Crystals of three elements and their band gap and refractive index

The calculations used r2SCAN+D3(BJ) in the unnamed plane-wave code and cover 6 crystals of three elements. For each, the table gives the band gap and refractive index. The geometries come from an earlier relaxation with PBE+D3(BJ).

```
crystal    structure  band gap (eV)  long-wavelength refractive index
WMoSe4         P-6m2           0.90                              3.61
BiAsF10         P4/m           2.94                              1.49
Sc2H3Br3         R32           2.24                              2.42
Sc2Br3F3          R3           3.43                              1.76
Sc2I3Br3          R3           2.39                              2.12
Sc2Br3Cl3         R3           3.45                              1.89
```

In most cases, the crystals with the higher refractive index have the smaller band gap. A departure from this pattern appears for Sc2Br3Cl3 and BiAsF10. The refractive index is higher for Sc2Br3Cl3 (1.89) than for BiAsF10 (1.49), yet the band gap is larger for Sc2Br3Cl3 (3.45 eV) than for BiAsF10 (2.94 eV). WMoSe4 shows the highest refractive index, 3.61. At the other end, BiAsF10 has the lowest refractive index, 1.49.